**Table of crystals that contain aluminium with their computed volume per atom and density**

For 9 crystals that contain aluminium we calculated the volume per atom and density with PBE in VASP 6.6.1, and the table collects the results. Keep in mind that the mean atomic mass comes from the formula, not from the calculations. With PBE, volumes usually come out slightly too large, so the densities come out slightly too low.

| crystal | volume per atom (Å³) | mean atomic mass (u) | density (g/cm³) |
|---|---|---|---|
| KAl (CsCl type) | 35.3 | 33 | 1.55 |
| AlB3P4 (I-42m) | 13.8 | 23 | 2.76 |
| SrAlO4 (P2/m) | 12.0 | 30 | 4.12 |
| VAl4N5 (C2/m) | 8.5 | 23 | 4.45 |
| Al2RuCN2 (I4/mmm) | 11.2 | 33 | 4.81 |
| AlIn2Sb3 (P3m1) | 34.3 | 104 | 5.02 |
| AlBiO4 (P-43m) | 13.6 | 50 | 6.09 |
| AlCu6 (Pm-3m) | 15.6 | 58 | 6.21 |
| Lu3AlN4 (P4/mmm) | 12.6 | 76 | 10.02 |

If you scan the density column, the top value belongs to Lu3AlN4 with 10.02 g/cm³ and the bottom value to KAl with 1.55 g/cm³. As a rough pattern, crystals with a higher density also tend to have a higher mean atomic mass, though not every pair follows it. Not every pair fits. For VAl4N5 the density is 4.45 g/cm³ and for KAl it is 1.55 g/cm³, so VAl4N5 is ahead there. Its mean atomic mass, however, is lower: 23 u for VAl4N5, 33 u for KAl. Compare the volumes per atom: 35.3 Å³ for KAl and 8.5 Å³ for VAl4N5. The extra room in KAl more than makes up for its heavier atoms, and because density is mean atomic mass over volume per atom, that explains why KAl is less dense. Look also at AlCu6 and AlIn2Sb3. Here AlCu6 has the higher density, 6.21 g/cm³ against 5.02 g/cm³, while its mean atomic mass, at 58 u, is lower than that of AlIn2Sb3, which is 104 u. Here AlIn2Sb3 has heavier atoms than AlCu6 and is still less dense. The explanation is the volume: each atom of AlIn2Sb3 takes 34.3 Å³, each atom of AlCu6 only 15.6 Å³. Density is mean atomic mass divided by volume per atom, so nothing else is needed. The 3 crystals that contain nitrogen have a mean density of 6.43 g/cm³. For the rest, the mean is 4.29 g/cm³.